# Computed work function and surface energy for films with (0001) faces

The 8 films with (0001) faces in the table were treated with LDA in Quantum ESPRESSO, and their work function and surface energy are given as calculated.

```
crystal       crystal structure    film  work function (eV)  surface energy (J/m²)
Ru(0001)                    hcp   6.4 Å               5.354                    3.1
Ni(0001)                    hcp  15.9 Å               5.513                    2.4
Ru3Mo(0001)            P6_3/mmc  10.7 Å               5.011                    2.9
TaSi(0001)             P6_3/mmc   4.9 Å               5.031                    1.7
Mg3Sn(0001)            P6_3/mmc  12.8 Å               3.761                    0.6
Mo2P2O(0001)               R-3m   6.2 Å               5.051                    1.3
BaPb3(0001)                R-3m  22.6 Å               3.408                    0.5
La3Sc(0001)            P6_3/mmc  14.2 Å               3.477                    1.0
```

The work function ranges from 3.408 eV for BaPb3(0001) to 5.513 eV for Ni(0001). Ordered by surface energy, the crystals fall roughly into the same order of work function. The trend does not hold for Ru3Mo(0001) relative to Mo2P2O(0001). The surface energy is higher for Ru3Mo(0001) (2.9 J/m²) than for Mo2P2O(0001) (1.3 J/m²), while the work function is smaller for Ru3Mo(0001) (5.011 eV) than for Mo2P2O(0001) (5.051 eV).